## On the longitudinal speed of sound, Young's modulus and mean nearest-neighbour distance of crystals with the bcc structure

Listed below are the longitudinal speed of sound, Young's modulus and mean nearest-neighbour distance of 6 crystals with the bcc structure, each of them calculated at the r2SCAN level with VASP 6.6.1.

| crystal | longitudinal speed of sound (km/s) | Young's modulus (GPa) | mean nearest-neighbour distance (Å) |
|---|---|---|---|
| Co | 6.2 | 267.9 | 2.424 |
| Sb | 3.6 | 70.1 | 3.268 |
| Ba | 2.2 | 14.8 | 4.383 |
| As | 4.4 | 84.4 | 2.896 |
| W | 5.3 | 413.1 | 2.733 |
| Ti | 5.2 | 37.0 | 2.816 |

- Within this set, W has the highest Young's modulus, at 413.1 GPa, whereas Ba has the lowest Young's modulus, at 14.8 GPa.
- As a rough tendency, rather than a strict rule, the Young's modulus is higher for those crystals whose longitudinal speed of sound is higher.
- Co runs against this tendency: its longitudinal speed of sound of 6.2 km/s is higher than that of W (5.3 km/s), yet its Young's modulus, 267.9 GPa, is lower than the 413.1 GPa found for W.
- Although the longitudinal speed of sound of W (5.3 km/s) is almost identical to that of Ti (5.2 km/s), the two differ markedly in Young's modulus, with 413.1 GPa against 37.0 GPa.